For 13 crystals of space group I4/mmm, we calculated the mean nearest-neighbour distance, shear modulus, Debye temperature and elastic constant C44 with PBE in VASP, and the results are collected in the table below.

```
crystal    mean nearest-neighbour distance (Å)  shear modulus (GPa)  elastic Debye temperature (K)  C44 (GPa)
YSc2InN4                                  2.33                113.4                          630.7     122.89
Sn4PbSe5                                  3.01                 28.1                          228.9      17.07
SrGa2Pd2                                  2.72                 13.7                          170.9      26.21
VAl3                                      2.66                 99.4                          691.8     100.73
Cs2CdCl4                                  2.90                  7.3                          146.4       4.87
Sc2GaN3                                   2.17                134.0                          761.2     151.09
Ba2PbO4                                   2.31                 42.7                          310.0      37.05
Y2Sc2InN5                                 2.28                117.7                          633.4     121.63
YSc2N3                                    2.23                135.9                          748.5     142.24
Ba2TiO4                                   2.23                 54.7                          405.4      43.30
Sr4Sb2O                                   2.87                 27.6                          255.6      23.88
Sc3In2N5                                  2.25                119.5                          643.4     134.57
HfH2                                      2.05                 35.2                          286.7      44.62
```

With few exceptions, the shear modulus is higher where the elastic constant C44 is higher. For SrGa2Pd2 and Sn4PbSe5, the trend does not hold: the elastic constant C44 is 26.21 GPa for SrGa2Pd2 and 17.07 GPa for Sn4PbSe5, whereas the shear modulus is 13.7 GPa and 28.1 GPa, respectively, so the shear modulus of SrGa2Pd2 is lower.